## Calculated band gaps of crystals of space group Pmm2

Using GPAW with r2SCAN, we computed the band gaps for a set of 8 crystals of space group Pmm2, listed in the table that follows. The geometries used here come from an earlier relaxation with PBEsol. The column with the mean atomic mass needs no calculation, since it follows from the chemical formula.

```json
[
  {"crystal": "AlGaIn2Sb4", "mean atomic mass (u)": 101.7, "band gap (eV)": 0.55},
  {"crystal": "MgCdSeS", "mean atomic mass (u)": 61.9, "band gap (eV)": 2.22},
  {"crystal": "NaLiMn2O4", "mean atomic mass (u)": 25.5, "band gap (eV)": 1.64},
  {"crystal": "ZrHfSiGeS2", "mean atomic mass (u)": 72.4, "band gap (eV)": 0.00},
  {"crystal": "Al3GaSb2As2", "mean atomic mass (u)": 68.0, "band gap (eV)": 0.90},
  {"crystal": "TiNbVMoSi4", "mean atomic mass (u)": 50.0, "band gap (eV)": 0.00},
  {"crystal": "BaHf2PbO6", "mean atomic mass (u)": 79.8, "band gap (eV)": 4.07},
  {"crystal": "MnCuAs", "mean atomic mass (u)": 64.5, "band gap (eV)": 0.00}
]
```

The band gap does not follow the mean atomic mass in any obvious way here.